Calculations with PBE+U in VASP 6.6.1 give the net spin moment per atom, band gap on the k-point mesh and volume per atom of the 11 crystals of four elements listed in the table below. A gap below 0.1 eV counts as zero. Whether all of these crystals can be made is not something a calculation of this kind can show, and some are known only on paper.

```
crystal	structure	net moment per atom (μB)	gap on the k-point mesh (eV)	volume per atom (Å³)
Cs4MnNi3F12	R-3m	0.050	4.68	16.86
NaNiPO4	Pnma	0.000	4.22	12.27
RbK2VO4	P-1	0.000	3.96	19.65
Li2CoC2O6	Fdd2	0.000	3.13	11.38
Sr3Ta2CoO9	C2	0.200	2.20	13.25
Ca2FeMoO6	P2_1/c	0.000	1.76	12.07
Ba2EuGd4O9	R3	2.187	1.47	17.71
K2MnNiO3	P2_12_12_1	1.000	1.20	16.16
Ca2MnGaO5	Cc	0.444	0.00	12.69
LiCr2Te2O10	C2/m	0.333	0.00	14.58
Ca2EuInN3	Cmcm	0.997	0.00	17.99
```

As a broad tendency, the crystals with the larger net spin moment per atom are those with the smaller band gap on the k-point mesh, but the tendency admits exceptions. Compare Ba2EuGd4O9 with Ca2MnGaO5. The net spin moment per atom is 2.187 μB for Ba2EuGd4O9 and 0.444 μB for Ca2MnGaO5, so that of Ba2EuGd4O9 is larger. Even so, the band gap on the k-point mesh of Ba2EuGd4O9, 1.47 eV, is larger than that of Ca2MnGaO5, 0.00 eV.